Calculations with PBE in the unnamed plane-wave code provide the outward shift of the neighbours, defect formation energy and gap between filled and empty levels of the 8 point defects in crystals that contain oxygen shown in the table below.

| crystal | crystal structure | defect | mean outward shift of neighbours (Å) | defect formation energy (eV) | gap between filled and empty levels (eV) |
|---|---|---|---|---|---|
| ScNbPb2O6 | Amm2 | Pb vacancy, cell of 29 atoms | 0.3 | 4.364 | 0.00 |
| YTaO4 | P2_1 | Y vacancy, cell of 23 atoms | 0.2 | 12.108 | 0.54 |
| Sr3LiSbO6 | R-3c | Sr vacancy, cell of 43 atoms | 0.1 | 8.173 | 0.00 |
| HfTiGe2O8 | Immm | O vacancy (next to 2 Ge and 1 Ti), cell of 35 atoms | 0.1 | 3.764 | 0.49 |
| LuVO4 | I4_1/amd | V vacancy, cell of 35 atoms | 0.1 | 16.375 | 0.00 |
| Sc2O3 | C2/m | O vacancy (site 4 of 5), cell of 29 atoms | 0.1 | 5.961 | 1.03 |
| Mg2Al3InO8 | Cm | O vacancy (site 6 of 8), cell of 55 atoms | 0.0 | 4.908 | 1.72 |
| Ba2BiSbCl2O4 | Amm2 | O vacancy, cell of 29 atoms | -0.1 | 3.716 | 1.74 |

In general, the outward shift of the neighbours decreases as the gap between filled and empty levels increases, although the correspondence is not strict. One departure concerns the Y vacancy in YTaO4 and the Sr vacancy in Sr3LiSbO6. With a gap between filled and empty levels of 0.54 eV, the Y vacancy in YTaO4 exceeds the Sr vacancy in Sr3LiSbO6 (0.00 eV), while its outward shift of the neighbours, at 0.2 Å, is larger than that of the Sr vacancy in Sr3LiSbO6, at 0.1 Å.